### A table of elastic constant C11, elastic constant C44, formation energy and band gap for crystals of space group R3m

Using Quantum ESPRESSO 7.5 with PBEsol, the elastic constant C11, elastic constant C44, formation energy and band gap were calculated for 17 crystals of space group R3m. The table below shows what came out.

```json
[
  {"crystal": "InBP2", "C11 (GPa)": 120.0, "C44 (GPa)": 41, "formation energy (eV/atom)": 0.1380, "band gap (eV)": 0.00},
  {"crystal": "BaAsH", "C11 (GPa)": 61.2, "C44 (GPa)": 25, "formation energy (eV/atom)": -0.7453, "band gap (eV)": 0.47},
  {"crystal": "Y2ScGaN4", "C11 (GPa)": 324.3, "C44 (GPa)": 85, "formation energy (eV/atom)": -1.4250, "band gap (eV)": 0.50},
  {"crystal": "Zn3BeSeS3", "C11 (GPa)": 129.7, "C44 (GPa)": 31, "formation energy (eV/atom)": -0.8008, "band gap (eV)": 1.83},
  {"crystal": "ScAl2InN4", "C11 (GPa)": 434.0, "C44 (GPa)": 126, "formation energy (eV/atom)": -1.0557, "band gap (eV)": 1.54},
  {"crystal": "NbCu3Te3Se", "C11 (GPa)": 77.1, "C44 (GPa)": 24, "formation energy (eV/atom)": -0.2838, "band gap (eV)": 0.80},
  {"crystal": "ZnAlAsS", "C11 (GPa)": 129.0, "C44 (GPa)": 32, "formation energy (eV/atom)": -0.6239, "band gap (eV)": 1.16},
  {"crystal": "CsClO3", "C11 (GPa)": 33.5, "C44 (GPa)": 8, "formation energy (eV/atom)": -0.8664, "band gap (eV)": 5.19},
  {"crystal": "ZnS", "C11 (GPa)": 128.2, "C44 (GPa)": 29, "formation energy (eV/atom)": -0.8240, "band gap (eV)": 2.12},
  {"crystal": "ZnAlPS", "C11 (GPa)": 143.9, "C44 (GPa)": 36, "formation energy (eV/atom)": -0.7091, "band gap (eV)": 1.97},
  {"crystal": "ScGaN2", "C11 (GPa)": 264.4, "C44 (GPa)": 31, "formation energy (eV/atom)": -1.0923, "band gap (eV)": 2.17},
  {"crystal": "Al2TeC", "C11 (GPa)": 134.3, "C44 (GPa)": 21, "formation energy (eV/atom)": 0.0707, "band gap (eV)": 0.00},
  {"crystal": "AlCdSbSe", "C11 (GPa)": 86.3, "C44 (GPa)": 19, "formation energy (eV/atom)": -0.3727, "band gap (eV)": 0.40},
  {"crystal": "InSiP", "C11 (GPa)": 125.9, "C44 (GPa)": 32, "formation energy (eV/atom)": -0.0824, "band gap (eV)": 0.76},
  {"crystal": "AlGaB2N4", "C11 (GPa)": 419.0, "C44 (GPa)": 116, "formation energy (eV/atom)": -0.8337, "band gap (eV)": 2.60},
  {"crystal": "BaCO3", "C11 (GPa)": 124.1, "C44 (GPa)": 20, "formation energy (eV/atom)": -2.3415, "band gap (eV)": 4.52},
  {"crystal": "ScGaAsP", "C11 (GPa)": 94.5, "C44 (GPa)": 0, "formation energy (eV/atom)": -0.5592, "band gap (eV)": 0.69}
]
```

The elastic constant C44 spans a range from 0 GPa for ScGaAsP up to 126 GPa for ScAl2InN4. These are the lowest and highest values in the table. As a rule, crystals with a higher elastic constant C11 also have a higher elastic constant C44, though the rule does not hold in every case. Al2TeC does not follow this pattern. Its elastic constant C11 of 134.3 GPa is higher than the 120.0 GPa of InBP2, yet its elastic constant C44, 21 GPa, is lower than that of InBP2 (41 GPa). Likewise, BaCO3 and BaAsH do not fit the tendency. The elastic constant C11 of BaCO3 (124.1 GPa) is higher than that of BaAsH (61.2 GPa), while the elastic constant C44 of BaCO3 (20 GPa) is lower than the elastic constant C44 of BaAsH (25 GPa). It helps to compare groups. Among the 4 crystals that contain nitrogen, the elastic constant C44 averages 90 GPa, whereas the remaining crystals average 24 GPa.